Below are mean nearest-neighbour distances for 6 crystals of space group P3m1. The values come from SevenNet-l3i5 calculations run in SevenNet 0.13.0. Mean atomic masses come from the formulas, not from the calculations.

<table>
<tr><th>crystal</th><th>mean atomic mass (u)</th><th>mean nearest-neighbour distance (Å)</th></tr>
<tr><td>SiSn5</td><td>103.6</td><td>2.7439</td></tr>
<tr><td>GdYO3</td><td>58.8</td><td>2.3086</td></tr>
<tr><td>B2SbAs</td><td>54.6</td><td>2.1266</td></tr>
<tr><td>AlGaAsN</td><td>46.4</td><td>2.0742</td></tr>
<tr><td>Ga3AlN4</td><td>36.5</td><td>1.9397</td></tr>
<tr><td>HfSi3C4</td><td>38.8</td><td>1.9222</td></tr>
</table>

Mostly, the mean atomic mass is higher in crystals whose mean nearest-neighbour distance is larger. Ga3AlN4 and HfSi3C4 go against this. Ga3AlN4 has the larger mean nearest-neighbour distance (1.9397 Å against 1.9222 Å), yet its mean atomic mass is lower: 36.5 u against 38.8 u. SiSn5 has the largest mean nearest-neighbour distance in the table, 2.7439 Å. HfSi3C4 has the smallest, 1.9222 Å.